The table below lists the effective electron mass and formation energy of 11 crystals that contain aluminium, calculated with PBE in CP2K. Unlike the other columns, the mean atomic mass comes from the chemical formula, not from the calculations.

| crystal | structure | electron mass (mₑ) | formation energy (eV/atom) | mean atomic mass (u) |
|---|---|---|---|---|
| LaYAl2O6 | P-3m1 | 0.400 | -3.0986 | 37.78 |
| LaLu2AlO6 | P3m1 | 0.477 | -3.0284 | 61.18 |
| Sr2NbAlO6 | P4/mmm | 0.414 | -2.9412 | 39.11 |
| YAl6GaO12 | P1 | 0.368 | -2.8205 | 25.63 |
| Al3Ga4InO12 | P-3m1 | 0.293 | -2.0511 | 33.33 |
| Sc2AlN3 | R3 | 0.731 | -1.6215 | 26.49 |
| YScAl2N4 | Cmmm | 0.253 | -1.2131 | 30.48 |
| YAlInN3 | Imm2 | 0.151 | -0.7351 | 45.45 |
| AlCuSe2 | I-42d | 0.110 | -0.6533 | 62.12 |
| AlGa5N6 | P31m | 0.186 | -0.6129 | 38.30 |
| AlIn3P4 | Amm2 | 0.082 | -0.3555 | 61.92 |

- The effective electron mass ranges from 0.082 mₑ for AlIn3P4 up to 0.731 mₑ for Sc2AlN3.
- There is a clear tendency in the table. Crystals whose effective electron mass is larger usually have a formation energy that is lower.
- An exception is Sc2AlN3: its effective electron mass is larger than that of LaYAl2O6 (0.731 mₑ against 0.400 mₑ), yet its formation energy is higher (-1.6215 eV/atom against -3.0986 eV/atom).
- Averaged over the 3 crystals that contain indium, the effective electron mass is 0.175 mₑ. The remaining crystals average 0.367 mₑ.